Ionisation energy, electron affinity and band gap for a set of films that contain selenium

For 15 films that contain selenium we calculated the ionisation energy, electron affinity and band gap with LAK, using VASP 6.6.1, and collected the results in the table below. Before these calculations, all structures had been relaxed with r2SCAN.

| crystal | crystal structure | film | ionisation energy (eV) | electron affinity (eV) | band gap (eV) |
|---|---|---|---|---|---|
| SnPbTeSe(100) | P4/nmm | 8.8 Å | 4.412 | 3.63 | 0.786 |
| Ge6TeSe5(010) | Cm | 17.8 Å | 4.909 | 4.06 | 0.846 |
| SnSe(001) | rock salt | 9.0 Å | 4.036 | 3.50 | 0.535 |
| Pb3TeSe2(001) | Immm | 13.2 Å | 4.766 | 3.45 | 1.317 |
| Sn2TeSe(11-20) | R-3m | 4.3 Å | 4.781 | 3.53 | 1.246 |
| MgCd2Te2Se(010) | Cm | 6.7 Å | 5.805 | 3.49 | 2.316 |
| Be4CdSe2S3(11-20) | R3m | 7.2 Å | 6.369 | 3.13 | 3.237 |
| ZrSe2(100) | Pca2_1 | 13.3 Å | 4.455 | 3.24 | 1.211 |
| SnSeS(110) | Imma | 10.6 Å | 6.086 | 5.04 | 1.046 |
| SrSe(110) | rock salt | 6.6 Å | 3.983 | 2.51 | 1.473 |
| Na4SeS(101) | P4/mmm | 15.3 Å | 4.263 | 1.40 | 2.865 |
| BeCd4Te3Se2(010) | Cm | 6.5 Å | 5.717 | 3.62 | 2.094 |
| Cd2Pb3Se5(010) | C2/m | 12.0 Å | 4.841 | 3.33 | 1.509 |
| Mg3Se2S(10-10) | P-3m1 | 13.1 Å | 4.700 | 3.55 | 1.153 |
| PtSnSe(001) | P2_13 | 12.7 Å | 5.146 | 4.47 | 0.675 |

Across the table, a larger electron affinity tends to go with a smaller band gap. BeCd4Te3Se2(010) and ZrSe2(100) go against this tendency. BeCd4Te3Se2(010) has the larger electron affinity of the two (3.62 eV against 3.24 eV), yet its band gap (2.094 eV) is larger than that of ZrSe2(100) (1.211 eV). The largest band gap here is that of Be4CdSe2S3(11-20), 3.237 eV, and the smallest is that of SnSe(001), 0.535 eV. Compare SnSe(001) and MgCd2Te2Se(010). Their electron affinities, 3.50 eV and 3.49 eV, are close, while their band gaps are not: 0.535 eV for SnSe(001), 2.316 eV for MgCd2Te2Se(010). Of the crystals in the table, 4 contain cadmium. Their band gap averages 2.289 eV, while the other crystals average 1.196 eV.